Results for films that contain cobalt: maximum atomic spin moment and work function

Below, the maximum atomic spin moment and work function are listed for 13 films that contain cobalt. These values were obtained from calculations with PBEsol in VASP.

```
crystal         crystal structure                     film  max. spin moment of an atom (μB)  work function (eV)
CoCu2(100)                   C2/m                   18.4 Å                             1.546                5.04
CoCu(10-10)                 P-3m1                    6.4 Å                             1.734                4.83
MnFeCo(001)                     –  12 Å, Mn at the surface                             2.485                4.81
CoNi(10-10)                  R-3m                    4.2 Å                             1.841                4.78
CoCu4(100)                   C2/m                   14.6 Å                             1.548                4.78
MnGaCo2(110)              Heusler                    6.0 Å                             3.209                4.73
Fe2CoNiB2(110)               Fmm2                    5.3 Å                             2.693                4.63
CoNiRu(010)                P2_1/m                    6.4 Å                             1.602                4.62
CoNiCu(11-20)                P3m1                    3.7 Å                             1.891                4.53
CoCu3(11-20)                 R-3m                    5.0 Å                             1.773                4.50
CoCuAg(11-20)                P3m1                    5.3 Å                             1.823                4.40
CoAg(11-20)               WC type                    6.7 Å                             1.779                4.39
La2Co3(110)                  Cmce                    6.4 Å                             1.253                3.09
```

The work function ranges from 3.09 eV for La2Co3(110) to 5.04 eV for CoCu2(100). No clear tendency is found when the maximum atomic spin moment is compared with the work function in this set. Similar values of work function, 4.78 eV for CoNi(10-10) and 4.73 eV for MnGaCo2(110), go here with clearly different maximum atomic spin moments: 1.841 μB and 3.209 μB.